The following 7 crystals that contain indium were calculated with PBEsol in the unnamed plane-wave code. The table gives their Poisson's ratio and volume per atom.

| crystal | structure | Poisson's ratio | volume per atom (Å³) |
|---|---|---|---|
| GaIn3P4 | Pm | 0.284 | 23.98 |
| InSb | zinc blende | 0.290 | 34.64 |
| In5AsP4 | Imm2 | 0.292 | 25.92 |
| ZrInNi2 | P6_3/mmc | 0.329 | 15.60 |
| GaInCu2O4 | C2/m | 0.354 | 12.26 |
| InAu2 | I4/mcm | 0.362 | 20.37 |
| In2Ag2Te3Se | Fmm2 | 0.364 | 31.48 |

The data give no clear connection between Poisson's ratio and volume per atom. The largest and smallest values of volume per atom are found for InSb (34.64 Å³) and GaInCu2O4 (12.26 Å³) respectively. InAu2 and In2Ag2Te3Se have nearly the same Poisson's ratio (0.362 and 0.364) but clearly different volume per atom (20.37 Å³ and 31.48 Å³).